The 15 crystals of three elements in the following table are characterised by their maximum zone-centre phonon frequency without LO shift, Young's modulus, density and elastic constant C13, each value being the result of a calculation with SevenNet-l3i5 in SevenNet 0.13.0.

| crystal | max. phonon at Γ, no LO shift (cm⁻¹) | Young's modulus (GPa) | density (g/cm³) | C13 (GPa) |
|---|---|---|---|---|
| FeNi6Pt (P4/mmm) | 276.8 | 216.7 | 11.0 | 187.84 |
| PdPt2Si3 (P4mm) | 366.5 | 63.3 | 10.9 | 169.38 |
| MnCoNi6 (P4/mmm) | 288.4 | 223.7 | 8.7 | 147.45 |
| Ta2CdO6 (P4_2/mnm) | 843.6 | 185.9 | 8.2 | 140.59 |
| Cu2PtIr (R3m) | 237.1 | 192.9 | 15.4 | 127.57 |
| TiNbN2 (P-6) | 623.4 | 259.8 | 6.2 | 121.89 |
| Ga2Cu9Au (P3m1) | 268.0 | 80.7 | 9.5 | 95.47 |
| Ni2NCl (P4_2) | 840.8 | 68.6 | 4.9 | 82.62 |
| Ge3Sn3N8 (P-6) | 798.4 | 134.4 | 5.5 | 57.23 |
| Al5In2P7 (I-4m2) | 417.4 | 97.7 | 3.1 | 54.79 |
| TaV2C3 (P-6m2) | 697.9 | 160.1 | 7.5 | 50.00 |
| Ti2S2O (P-6m2) | 459.6 | 111.1 | 3.7 | 42.09 |
| Li2Sn2C3 (R3m) | 618.6 | 90.3 | 4.8 | 34.13 |
| BaYAs (I4/mmm) | 165.8 | 58.1 | 5.7 | 29.17 |
| Zn3Te2Se (P6_3mc) | 195.4 | 51.6 | 5.3 | 27.71 |

The elastic constant C13 and the density tend to go together: where the elastic constant C13 is higher, the density is mostly higher as well. A departure from this tendency is seen for Al5In2P7 and BaYAs. Of the two, Al5In2P7 has the higher elastic constant C13, 54.79 GPa compared with 29.17 GPa, whereas its density, 3.1 g/cm³, is lower than the 5.7 g/cm³ of BaYAs. Among the 3 crystals that contain platinum, the elastic constant C13 is 161.60 GPa on average, while the remaining crystals give a mean of 73.59 GPa.